The following 9 sheets that contain niobium were calculated with PBE+D3(BJ) in VASP, and the table reports their work function and density of states near the Fermi level.

```
crystal,form,work function (eV),DOS within 0.2 eV of the Fermi level (states/eV per atom)
NbWO4,single layer,7.189,0.335
Nb3Cl8,2 layers,4.551,0.470
Nb4FeSe8,single layer,5.391,0.425
NbSnSe2S2,3 layers,5.397,0.398
ScNbSe2S2,single layer,5.748,0.176
TaNb2Se6,2 layers,5.085,0.513
NbWSe3S,2 layers,5.510,0.627
NbFeSe4,single layer,4.719,0.270
Nb2WMoS8,2 layers,5.968,0.476
```

Within this table, knowing the work function of a crystal gives little indication of its density of states near the Fermi level. The work function is largest for NbWO4 and smallest for Nb3Cl8, with values of 7.189 eV and 4.551 eV respectively. For the 3 entries that contain tungsten, the work function averages 6.222 eV. The corresponding mean for the other entries is 5.149 eV.